This table gives calculated values of the density and maximum zone-centre phonon frequency without LO shift for 11 crystals of three elements. The calculations used rigid-ion Morse and were carried out in LAMMPS 22 Jul 2025. The mean atomic mass given in the table is not a result of the calculations. It follows directly from the chemical formula.

| crystal | mean atomic mass (u) | density (g/cm³) | max. phonon at Γ, no LO shift (cm⁻¹) |
|---|---|---|---|
| Mg2TiO4 (P-3m1) | 22.92 | 3.23 | 832.4 |
| MgCoO2 (Ama2) | 28.81 | 3.81 | 670.6 |
| Al2Si2O7 (Fd-3m) | 20.19 | 3.90 | 1077.6 |
| Ca2Zn3O5 (R3m) | 35.63 | 4.17 | 707.9 |
| Mg4ZnO5 (Immm) | 24.26 | 4.27 | 676.5 |
| Ca2Zn5O7 (R3m) | 37.07 | 4.60 | 720.5 |
| ScFeO3 (R32) | 29.76 | 4.60 | 815.5 |
| CaZnO2 (I4_1/amd) | 34.36 | 4.93 | 608.5 |
| CaZn5O6 (P3m1) | 38.58 | 5.07 | 707.2 |
| MgNiO2 (C2/m) | 28.75 | 5.10 | 705.9 |
| SnSiO4 (Pnc2) | 35.13 | 5.54 | 956.5 |

Within this table, the maximum zone-centre phonon frequency without LO shift and the mean atomic mass show no clear relation to each other. Although the maximum zone-centre phonon frequency without LO shift of CaZn5O6 (707.2 cm⁻¹) is close to that of MgNiO2 (705.9 cm⁻¹), the two crystals differ markedly in mean atomic mass: 38.58 u against 28.75 u.